Calculated mean nearest-neighbour distance, formation energy and density for crystals of space group Pmm2

We calculated mean nearest-neighbour distance, formation energy and density for 12 crystals of space group Pmm2 with LDA in SIESTA, and the results are collected in the table below. The mean atomic mass in the table is not a calculated result. It follows directly from the formula.

```
crystal,mean atomic mass (u),mean nearest-neighbour distance (Å),formation energy (eV/atom),density (g/cm³)
KGaSO,39.22,2.15,-1.43,3.31
CdSn5O6,66.83,2.19,-1.44,6.69
TaW2SnS8,76.98,2.44,-0.83,6.95
InCu5,72.09,2.46,0.10,9.46
Nb3Co3Ru5Mo,88.07,2.60,-0.12,10.90
Mg2Hg2Te3S,108.08,2.62,-0.57,5.89
ZrVSiGe,60.72,2.63,-0.38,6.44
AgPt2IrMo4,134.26,2.71,-0.14,15.14
InAg5,109.03,2.82,-0.01,10.64
InAu5,183.28,2.84,-0.04,17.37
Sc2HfNbAg4,99.10,2.84,-0.05,9.37
Cs3Rb3Au2Ge8,101.88,2.88,-0.33,5.28
```

InCu5 comes out on top for formation energy with 0.10 eV/atom, while CdSn5O6 sits at the bottom with -1.44 eV/atom. Sorting by formation energy mostly sorts by density as well: crystals with a higher formation energy generally show a higher density. InCu5 and AgPt2IrMo4 are a case where it does not hold. InCu5 has 0.10 eV/atom for formation energy and AgPt2IrMo4 has -0.14 eV/atom, yet the density of InCu5 is lower, at 9.46 g/cm³ against 15.14 g/cm³.